In the following table, 18 point defects in crystals that contain magnesium are compared by their distance to the site's neighbours and change in volume per atom, as calculated with CHGNet 0.3.0 in the chgnet package.

| crystal | crystal structure | defect | mean distance to neighbours (Å) | change in volume (%) |
|---|---|---|---|---|
| Mg4Si2GeSnN8 | P1 | Sb-doped, cell of 32 atoms | 2.0199 | 3.71 |
| MgO | rock salt | 12.5% Nb | 2.2492 | 3.72 |
| MgCd2S3 | I-4m2 | As-doped, cell of 30 atoms | 2.6852 | 1.23 |
| MgCuSb | half-Heusler | Hg-doped, cell of 24 atoms | 2.8872 | 3.68 |
| BaMg14Ga | Amm2 | 7.14% Sn | 3.2528 | 0.24 |
| MgAlInO4 | Imma | Co-doped, cell of 28 atoms | 2.0530 | 1.12 |
| MgWO4 | P2/c | 12.5% Cu | 2.1223 | −0.15 |
| MgCdSn2O6 | R3 | Sb-doped, cell of 40 atoms | 2.0416 | 0.38 |
| Mg6CuSn | Amm2 | 8.33% In | 3.2314 | 1.58 |
| MgS | rock salt | 3.7% As | 2.7421 | 0.58 |
| Mg3Cd5Te8 | Amm2 | Au-doped, cell of 32 atoms | 2.7767 | −0.81 |
| MgGaInO4 | R3m | 25% N | 2.2141 | 2.77 |
| Mg3HgSe2S2 | P3m1 | 12.5% As | 2.6090 | 0.24 |
| MgAuSb | I-4m2 | Te-doped, −2% biaxial strain in the (001) plane, cell of 24 atoms | 2.8881 | 0.64 |
| MgHg2Te2Se | P3m1 | 12.5% Ag | 2.7253 | −1.04 |
| MgZn5S6 | P3m1 | P-doped, cell of 36 atoms | 2.4136 | 0.39 |
| Mg2Zn3S5 | R3m | As-doped, cell of 30 atoms | 2.4987 | 0.63 |
| Mg2SiO4 | spinel | Al-doped, cell of 56 atoms | 1.8197 | 0.50 |

Among these crystals, MgO with 12.5% Nb shows the largest change in volume per atom (3.72 %), while MgHg2Te2Se with 12.5% Ag shows the smallest (−1.04 %). No clear relation between the distance to the site's neighbours and the change in volume per atom is apparent in this table. Hg-doped MgCuSb and Te-doped MgAuSb have nearly the same distance to the site's neighbours (2.8872 Å and 2.8881 Å), but their change in volume per atom differs clearly: 3.68 % against 0.64 %.